Listed below are the shear moduli of 11 crystals that contain sulfur. The numbers come from calculations with PET-OMAD-S as the method and UPET 0.3.1 as the code. Mean atomic masses were worked out from the formulas and do not depend on the method of calculation.

| crystal | structure | shear modulus (GPa) | mean atomic mass (u) |
|---|---|---|---|
| Li2Ga2SeS3 | Cm | 17.0 | 41 |
| ZrS2 | P2_1/c | 35.8 | 52 |
| Ag6AsPS8 | Pm | 15.1 | 63 |
| CuAgAs2S2 | Pmc2_1 | 19.3 | 64 |
| MgZn4HgSe2S4 | Cm | 23.3 | 64 |
| Mg5CdTe3Se2S | Cm | 12.2 | 67 |
| Ga2TeS | P4/mmm | 26.5 | 75 |
| Cd7SeS6 | R3m | 16.1 | 76 |
| Sn4PbS5 | I4/mmm | 25.1 | 84 |
| Pd2TeSe2S | P2_1 | 21.6 | 88 |
| Pt4Te3S | I-42m | 13.3 | 149 |

Sorting by shear modulus does not put the mean atomic mass values into any recognisable order. The shear modulus spans from 12.2 GPa for Mg5CdTe3Se2S to 35.8 GPa for ZrS2.